# Calculated maximum atomic spin moment, work function and density of states near the Fermi level of films that contain platinum

For 8 films that contain platinum, the maximum atomic spin moment, work function and density of states near the Fermi level were calculated with r2SCAN, using VASP, and the results are collected in the following table. The geometries were taken from an earlier relaxation carried out with PBE.

```
crystal,crystal structure,film,max. spin moment of an atom (μB),work function (eV),DOS within 0.2 eV of the Fermi level (states/eV per atom)
MnPtSb(110),half-Heusler,8.8 Å,4.213,4.591,0.417
MnFeCoPt(110),P4mm,4.1 Å,4.026,4.736,0.518
Fe2Ni2Pt(001),–,"13 Å, Pt at the surface",3.139,4.836,0.704
Fe3Co2Pt(110),P4/mmm,5.9 Å,3.208,4.896,0.599
Fe3Pt(111),–,"9 Å, Fe at the surface",3.170,4.943,1.164
CoNiPt2(110),Pmmm,6.5 Å,2.189,5.016,0.825
FeNi2Pt(110),Pmmm,8.5 Å,3.297,5.076,0.885
Ni4Pt3(100),C2/m,10.7 Å,1.023,5.120,0.759
```

- The density of states near the Fermi level ranges from 0.417 states/eV per atom for MnPtSb(110) to 1.164 states/eV per atom for Fe3Pt(111).
- The density of states near the Fermi level and the work function are seen to rise together in most cases, so that crystals with a higher density of states near the Fermi level tend to show a larger work function.
- If Fe3Pt(111) is compared with Ni4Pt3(100), the tendency is seen to be reversed. The density of states near the Fermi level of Fe3Pt(111) (1.164 states/eV per atom) is higher than that of Ni4Pt3(100) (0.759 states/eV per atom), whereas its work function (4.943 eV) is smaller than that of Ni4Pt3(100) (5.120 eV).